## Densities, crystals that contain tantalum

15 crystals that contain tantalum. Columns: densities. Values calculated with PET-MAD-S 1.6, run in UPET. Note on mean atomic mass: derived from the formula only.

| crystal | density (g/cm³) | mean atomic mass (u) |
|---|---|---|
| Sr2TaAlO6 (P4/mmm) | 6.64 | 47.9 |
| LiTaNbAgO6 (R3) | 6.99 | 48.5 |
| TiTaSi4 (P2/c) | 6.71 | 56.9 |
| TaNb4VN6 (P-62m) | 9.00 | 57.3 |
| TiTaNbC3 (P3m1) | 9.12 | 59.6 |
| HfTaAl4 (F-43m) | 8.01 | 77.9 |
| Ta2NbN3 (P-62c) | 11.97 | 82.8 |
| Ta3Nb2Si3C2 (Imm2) | 9.61 | 83.7 |
| Ta3NbC4 (Pmm2) | 12.23 | 85.5 |
| TiTaMo4 (Cmmm) | 10.47 | 102.1 |
| TaNb3Mo2 (P-3m1) | 10.46 | 108.6 |
| TaCu2W (Heusler) | 14.46 | 123.0 |
| Zr3Ta3Sn2 (Pmm2) | 10.79 | 131.7 |
| Ta6PtRh (P4/mmm) | 16.76 | 173.0 |
| Ta3W5 (Im-3m) | 18.26 | 182.8 |

- Range of density: from 6.64 g/cm³ for Sr2TaAlO6 to 18.26 g/cm³ for Ta3W5.
- Crystals with a higher density mostly have a higher mean atomic mass as well.
- Exception: Ta2NbN3 has the higher density (11.97 g/cm³ vs 10.46 g/cm³ for TaNb3Mo2), but its mean atomic mass is lower (82.8 u vs 108.6 u).
- Although the atoms of TaNb3Mo2 are heavier than those of Ta2NbN3, TaNb3Mo2 is less dense, because each atom takes up more room (17.234 Å³ against 11.492 Å³).

Caveat: some of these crystals exist only on paper, and calculations of this kind do not show which of them can be made.